### Calculated density of states near the Fermi level and net spin moment per atom for crystals of three elements

Values of density of states near the Fermi level and net spin moment per atom for 6 crystals of three elements follow. They were calculated with MS2 in VASP. The structures used here were relaxed with PBE in advance.

| crystal | structure | DOS within 0.2 eV of the Fermi level (states/eV per atom) | net moment per atom (μB) |
|---|---|---|---|
| Dy2TeO2 | I4/mmm | 0.810 | 2.0 |
| Mn6GeSn | P4/mmm | 0.658 | 1.7 |
| Co6WMo | P-6m2 | 0.572 | 0.5 |
| LaMn2Si2 | I4/mmm | 0.568 | 0.8 |
| Mn3FeSb4 | P2/m | 0.448 | 1.5 |
| Zr2FeB2 | P4/mbm | 0.186 | 0.0 |

Density of states near the Fermi level and net spin moment per atom tend to rise together. Compared with Mn3FeSb4, Co6WMo has the higher density of states near the Fermi level (0.572 states/eV per atom against 0.448 states/eV per atom), yet its net spin moment per atom of 0.5 μB is smaller than the 1.5 μB of Mn3FeSb4. The highest density of states near the Fermi level belongs to Dy2TeO2, at 0.810 states/eV per atom. The lowest density of states near the Fermi level belongs to Zr2FeB2, at 0.186 states/eV per atom.